## Films that contain germanium: calculated ionisation energy, band gap and electron affinity

Listed below are 13 films that contain germanium together with their ionisation energy, band gap and electron affinity, as calculated with r2SCAN in the unnamed code. All structures were first relaxed with PBEsol and then used as they were.

```
crystal             crystal structure             film  ionisation energy (eV)  band gap (eV)  electron affinity (eV)
HfGeO4(101)                    I4_1/a            8.8 Å                    6.53           3.97                    2.55
Ge3Sn(11-20)                     P3m1  4.2 Å, H-capped                    5.52           2.83                    2.69
SiGeSn(11-20)                    P3m1  4.2 Å, H-capped                    5.11           2.15                    2.96
Si2Ge3Sn(11-20)                  P3m1  6.1 Å, H-capped                    4.84           1.71                    3.14
GeSn(11-20)                      P3m1  8.6 Å, H-capped                    4.61           0.80                    3.81
Ge4Sn2Te3Se3(010)                  Cm           18.8 Å                    4.50           0.44                    4.06
GeTe(001)                      P4/nmm           13.3 Å                    4.60           0.51                    4.09
GeBi2Te2Se2(10-11)               R-3m            3.6 Å                    4.49           0.29                    4.20
ZnBeGeSnP4(100)                   I-4            8.1 Å                    5.15           0.89                    4.26
Ge3Pb(11-20)                     P3m1            4.2 Å                    4.86           0.54                    4.32
SiGe2Pb(11-20)                   P3m1           10.4 Å                    4.80           0.36                    4.43
Si2GeC(100)                    Pmn2_1           10.1 Å                    5.08           0.38                    4.69
ZnGeO3(11-20)                     R-3            7.5 Å                    7.52           2.55                    4.97
```

In this set, no crystal exceeds HfGeO4(101) in band gap (3.97 eV), and none falls below GeBi2Te2Se2(10-11) (0.29 eV). On the whole, the ionisation energy is higher in crystals whose band gap is larger, although not in every case. One exception is GeSn(11-20): its band gap of 0.80 eV is larger than that of Si2GeC(100) (0.38 eV), but its ionisation energy, 4.61 eV, is lower than the 5.08 eV of Si2GeC(100). Likewise, Ge4Sn2Te3Se3(010) and SiGe2Pb(11-20) do not follow the general pattern: the band gap is larger for Ge4Sn2Te3Se3(010) (0.44 eV) than for SiGe2Pb(11-20) (0.36 eV), while the ionisation energy is lower for Ge4Sn2Te3Se3(010) (4.50 eV) than for SiGe2Pb(11-20) (4.80 eV).